**Maximum shift of a host atom and outward shift of the neighbours across a set of carbon vacancies**

The entries of the following table give the maximum shift of a host atom and outward shift of the neighbours of 10 carbon vacancies, as computed with r2SCAN+D3(BJ) in the unnamed code.

\begin{tabular}{lrrrr}
\hline
crystal & crystal structure & defect & max. shift of a host atom (Å) & mean outward shift of neighbours (Å) \\
\hline
Nb2WCN2 & P3m1 & C vacancy, cell of 23 atoms & 0.021 & 0.007 \\
ZrTa5C6 & P-3m1 & C vacancy (site 1 of 3), cell of 47 atoms & 0.044 & 0.035 \\
Ta2CN & P3m1 & C vacancy, cell of 35 atoms & 0.540 & -0.222 \\
ZnCdC2O6 & R-3 & C vacancy, cell of 39 atoms & 0.150 & -0.043 \\
Ti8C5 & R-3m & C vacancy (site 1 of 3), cell of 25 atoms & 0.062 & 0.055 \\
AgCNO & Cmcm & C vacancy, cell of 31 atoms & 1.468 & -1.390 \\
La2C3 & I-43d & C vacancy, cell of 39 atoms & 0.366 & -0.286 \\
Nb3CN2 & P-6m2 & C vacancy, cell of 23 atoms & 0.032 & 0.031 \\
Ti3CN2 & P-3m1 & C vacancy, cell of 23 atoms & 0.071 & 0.070 \\
Nb6BC3 & Amm2 & C vacancy (next to 1 B), cell of 29 atoms & 0.073 & 0.008 \\
\hline
\end{tabular}

In these crystals, a larger outward shift of the neighbours generally goes along with a smaller maximum shift of a host atom. Comparing the C vacancy in Ti3CN2 with the C vacancy in Nb2WCN2 shows a departure from the tendency: the C vacancy in Ti3CN2 has the larger outward shift of the neighbours (0.070 Å versus 0.007 Å) but the larger maximum shift of a host atom (0.071 Å versus 0.021 Å). A further exception is found in the C vacancy in Ti8C5 and the C vacancy in Nb3CN2. With 0.055 Å, the C vacancy in Ti8C5 has a larger outward shift of the neighbours than the C vacancy in Nb3CN2, which has 0.031 Å, but the maximum shift of a host atom of the C vacancy in Ti8C5, 0.062 Å, is larger than the 0.032 Å of the C vacancy in Nb3CN2. Among all entries, the largest maximum shift of a host atom is found for the C vacancy in AgCNO and the smallest maximum shift of a host atom for the C vacancy in Nb2WCN2, with values of 1.468 Å and 0.021 Å respectively.